Calculated mean nearest-neighbour distance and static permittivity of crystals of four elements

Listed below are 15 crystals of four elements together with their mean nearest-neighbour distance and static permittivity, as calculated with PBE in VASP.

```
crystal             mean nearest-neighbour distance (Å)  static relative permittivity
Al3GaAs2P2 (Pmm2)                                2.4177                          11.8
Ba2TaGaO6 (P4/mmm)                               2.1593                          83.5
LiSn2SbO6 (R3)                                   2.0936                          33.9
Al5GaAs5P (Pmm2)                                 2.4501                          12.1
K2CdSe2O6 (R-3m)                                 1.9941                          11.0
Li2TaNbO6 (Amm2)                                 1.9117                           9.9
Li2TaSbO6 (R-3)                                  1.9821                          32.3
NaTi2BiO6 (P4mm)                                 1.9591                          26.3
Cs2LiLuCl6 (Fm-3m)                               2.8269                          16.3
AlIn2BO6 (R32)                                   1.6739                          20.3
Li4GeS2O2 (Cmcm)                                 2.0231                          41.3
NbCu3Se2S2 (Cmm2)                                2.3662                           7.1
ScAlInN3 (P-3m1)                                 2.1968                          37.2
CaTi2PbO6 (Pmm2)                                 1.9728                          22.1
ScAlB2N4 (Pm)                                    1.6060                          15.4
```

The static permittivity does not follow the mean nearest-neighbour distance in any recognisable way across this set.